**Volume per atom and density of crystals that contain tellurium**

For 14 crystals that contain tellurium, volume per atom and density were computed. The method was MACE-MPA-0, and the program was MACE 0.3.16. The table shows the results. The mean atomic mass follows directly from the formula. It was not calculated.

| crystal | structure | volume per atom (Å³) | density (g/cm³) | mean atomic mass (u) |
|---|---|---|---|---|
| Mn3TeO6 | R-3 | 12.8 | 5.06 | 38.8 |
| Mg8Cd2TeSeS8 | Pm | 25.3 | 2.90 | 44.1 |
| Mg2TeS | R-3m | 22.1 | 3.92 | 52.1 |
| Cu4TeSeS2 | P-6m2 | 17.0 | 6.43 | 65.6 |
| SrPb2TeO6 | Fm-3m | 16.0 | 7.53 | 72.6 |
| Ge3Te2Se | P-3m1 | 25.5 | 5.99 | 92.0 |
| ZrTe | rock salt | 25.7 | 7.08 | 109.4 |
| MgCd5Te6 | Pm | 36.5 | 5.13 | 112.7 |
| YGaIn2Te6 | P-6m2 | 35.7 | 5.37 | 115.4 |
| KLuTe2 | R-3m | 34.9 | 5.58 | 117.3 |
| Cs2MnSnTe4 | Fddd | 44.5 | 4.43 | 118.7 |
| AgInTe2 | P-4m2 | 35.1 | 5.66 | 119.5 |
| GaTlTeSe | C2 | 32.1 | 6.22 | 120.2 |
| Cs2Te | Pnma | 53.6 | 4.06 | 131.1 |

Sorted by volume per atom, the crystals show a mostly rising mean atomic mass. A crystal with a larger volume per atom usually has a higher mean atomic mass. MgCd5Te6 and GaTlTeSe break the trend. The volume per atom is larger for MgCd5Te6 (36.5 Å³) than for GaTlTeSe (32.1 Å³). The mean atomic mass is lower for MgCd5Te6 (112.7 u) than for GaTlTeSe (120.2 u). For Mg8Cd2TeSeS8 and ZrTe, the volume per atom is close: 25.3 Å³ and 25.7 Å³. The mean atomic mass, however, is 44.1 u for Mg8Cd2TeSeS8 and 109.4 u for ZrTe.

Limitation: the calculations do not establish that each crystal can be made. Some are purely hypothetical.